The change in volume per atom and maximum gap near the Fermi level shown here for 9 point defects in crystals that contain silicon were not measured but calculated, with PBE as implemented in VASP.

```
crystal   crystal structure                      defect  change in volume (%)  max. gap near the Fermi level (eV)
SnSiO4               C222_1  Ge-doped, cell of 24 atoms                 -2.72                               3.119
HfSiO4                 Cmmm                    12.5% Cl                 12.71                               2.600
Hf3Si3N8                 R3   O-doped, cell of 28 atoms                  1.99                               2.367
Si3N4                P6_3/m  Bi-doped, cell of 28 atoms                  6.19                               1.693
Si2C3                 I-4m2   F-doped, cell of 50 atoms                  0.57                               1.298
Si5GeN8                 I-4  Sb-doped, cell of 28 atoms                  5.06                               1.288
TiSiC2                 P3m1  Bi-doped, cell of 48 atoms                  2.67                               0.843
SiGe                  I-4m2                    16.7% As                  0.33                               0.349
Si                  diamond   C-doped, cell of 54 atoms                 -2.18                               0.319
```

No clear relation between the maximum gap near the Fermi level and the change in volume per atom was evident in this table.